Results for point defects in crystals that contain cadmium, maximum gap near the Fermi level and change in volume per atom

What follows is a table of maximum gap near the Fermi level and change in volume per atom for 12 point defects in crystals that contain cadmium, computed with PBEsol in the unnamed plane-wave code.

| crystal | crystal structure | defect | max. gap near the Fermi level (eV) | change in volume (%) |
|---|---|---|---|---|
| Zn2CdHgS4 | P3m1 | Sb-doped, cell of 32 atoms | 0.46 | 3.2 |
| ZnCd2Te3 | Imm2 | Sb-doped, cell of 30 atoms | 0.95 | 2.7 |
| Ga2CdS4 | I-4 | Cl-doped, cell of 35 atoms | 1.93 | 2.0 |
| MgCdSeS | P3m1 | In-doped, cell of 36 atoms | 1.40 | 1.1 |
| CdS | zinc blende | Si-doped, cell of 32 atoms | 0.71 | 0.2 |
| Mg2Cd2Te3Se | C2 | Ga-doped, cell of 32 atoms | 1.04 | 0.0 |
| CdCu2SiTe4 | I-42m | Sb-doped, cell of 32 atoms | 0.28 | -0.1 |
| Cd5HgSe5S | R3 | Al-doped, cell of 24 atoms | 0.28 | -0.5 |
| Zn2Cd5Se6S | R3m | 6.67% Li | 0.64 | -1.2 |
| Mg2CdSeS2 | Cmc2_1 | Be-doped, cell of 36 atoms | 2.26 | -2.5 |
| CdTe | wurtzite | 12.5% Ge | 0.34 | -2.7 |
| Cd5SeS4 | R3m | N-doped, cell of 30 atoms | 0.60 | -3.1 |

There's no obvious connection between maximum gap near the Fermi level and change in volume per atom in these numbers.